# Computed maximum atomic spin moment and work function for films with (11-20) faces

The table lists 11 films with (11-20) faces with their maximum atomic spin moment and work function. All values come from r2SCAN calculations run in the unnamed code. One point on the geometry. The structures come from an earlier relaxation with PBE.

| crystal | crystal structure | film | max. spin moment of an atom (μB) | work function (eV) |
|---|---|---|---|---|
| Hf5Mn2Al3(11-20) | – | 8 Å, Mn at the surface | 3.56 | 3.274 |
| FeCuSeO(11-20) | P3m1 | 7.0 Å | 3.48 | 5.378 |
| CrAgTe2(11-20) | R3m | 4.1 Å | 3.32 | 5.072 |
| CoPt(11-20) | – | 8 Å, Co at the surface | 2.19 | 4.766 |
| Co2Pt3Ir(11-20) | – | 8 Å, Ir at the surface | 2.19 | 5.126 |
| Al3Co3Ni2Pt2(11-20) | – | 8 Å, Co at the surface | 2.05 | 4.479 |
| Ta5V2N7(11-20) | – | 10 Å, V at the surface | 1.25 | 3.904 |
| Ta3V2N5(11-20) | – | 7 Å, V at the surface | 1.24 | 4.005 |
| Ni2Cu5Pt7(11-20) | – | 10 Å, Ni at the surface | 1.09 | 4.779 |
| Ni2Pd(11-20) | P-3m1 | 6.6 Å | 0.99 | 4.529 |
| TiWCN(11-20) | P3m1 | 4.4 Å | 0.00 | 4.059 |

For these crystals, the maximum atomic spin moment and the work function show no clear link. In the table, Hf5Mn2Al3(11-20) has the largest maximum atomic spin moment. That value is 3.56 μB. At the other end sits TiWCN(11-20), with 0.00 μB.